Density and lattice parameter a of crystals with the cubic Laves structure that contain iron

The density and lattice parameter a listed here for 7 crystals with the cubic Laves structure that contain iron are calculated values. We obtained them with PET-OMat-S in UPET. Unlike the other columns, the mean atomic mass does not come from the calculations but from the formula of each crystal.

```
crystal,mean atomic mass (u),density (g/cm³),a (Å)
ScFe2,52.22,6.18,6.9553
HfFe2,96.73,11.50,6.9458
LuFe2,95.55,10.51,7.1301
NbFe2,68.20,8.57,6.8208
YFe2,66.87,7.01,7.2433
GdFe2,89.65,9.36,7.2530
ZrFe2,67.64,7.76,7.0302
```

Of the crystals listed, GdFe2 has the largest lattice parameter a (7.2530 Å) and NbFe2 the smallest (6.8208 Å). Within this set, there is no clear link between lattice parameter a and mean atomic mass. With lattice parameters a of 6.9553 Å and 6.9458 Å, ScFe2 and HfFe2 are nearly alike in this respect. Their mean atomic masses, however, are 52.22 u and 96.73 u.